For 9 crystals of space group R3, the band gaps are given in the following table. The values were obtained from calculations with r2SCAN in VASP. A different method, PBEsol, had been used to relax the crystal structures before these calculations were made. It should be kept in mind that the mean atomic mass follows from the formula and is not a result of the calculations.

| crystal | mean atomic mass (u) | band gap (eV) |
|---|---|---|
| TaWMoP3 | 92.28 | 0.000 |
| IrRu3Ge4 | 98.24 | 0.000 |
| NaAgBi2O6 | 64.48 | 0.000 |
| KLiTaNbSe6 | 79.37 | 0.567 |
| TiMn3O6 | 30.87 | 0.602 |
| Zn2GePbO6 | 50.66 | 0.708 |
| GaFeSb2O6 | 46.51 | 1.531 |
| TiZn2SnO6 | 39.33 | 3.131 |
| ZrHfCd2O6 | 59.05 | 3.146 |

In general, the mean atomic mass tends to be lower where the band gap is larger. This is a tendency, not a strict rule. The trend does not hold everywhere. Compared with TiMn3O6, ZrHfCd2O6 has a larger band gap (3.146 eV against 0.602 eV), but its mean atomic mass is higher (59.05 u against 30.87 u). For the 6 crystals that contain oxygen, the band gap averages 1.520 eV. The remaining crystals average 0.189 eV.